# The maximum shift of a host atom, defect formation energy, density of states near the Fermi level and outward shift of the neighbours of oxygen vacancies in crystals that contain oxygen

The table below lists the maximum shift of a host atom, defect formation energy, density of states near the Fermi level and outward shift of the neighbours of 6 oxygen vacancies in crystals that contain oxygen. I calculated all values with PBEsol in VASP 6.6.1.

| crystal | crystal structure | defect | max. shift of a host atom (Å) | defect formation energy (eV) | DOS within 0.4 eV of the Fermi level (states/eV per atom) | mean outward shift of neighbours (Å) |
|---|---|---|---|---|---|---|
| Ag3O4 | P2_1/c | O vacancy (site 1 of 2), cell of 27 atoms | 0.31 | 0.9 | 0.389 | −0.2 |
| Hf2NbVO8 | Cmm2 | O vacancy (site 4 of 4), cell of 23 atoms | 0.22 | 5.9 | 0.361 | 0.1 |
| TaWO4 | Cmmm | O vacancy (next to 1 Ta and 2 W), cell of 23 atoms | 0.21 | 4.9 | 0.333 | −0.1 |
| KBa2Nb3O9 | P-3m1 | O vacancy (site 1 of 2), cell of 29 atoms | 0.08 | 6.6 | 0.305 | 0.1 |
| Ba2LaTlCu2O7 | Pmm2 | O vacancy (site 1 of 4), cell of 25 atoms | 0.11 | 2.9 | 0.130 | 0.0 |
| Mg2ZnHgO4 | P4/mmm | O vacancy (next to 2 Hg and 4 Mg), cell of 31 atoms | 0.85 | 1.3 | 0.011 | −0.1 |

On the whole, the maximum shift of a host atom is smaller where the defect formation energy is higher, though not in every case. The O vacancy in Hf2NbVO8 and the O vacancy in Ba2LaTlCu2O7 go against this: with 5.9 eV against 2.9 eV, the O vacancy in Hf2NbVO8 has the higher defect formation energy, while its maximum shift of a host atom (0.22 Å) is larger than that of the O vacancy in Ba2LaTlCu2O7 (0.11 Å).

I treat the defects as neutral and give their energies for exchange of atoms with the pure elements.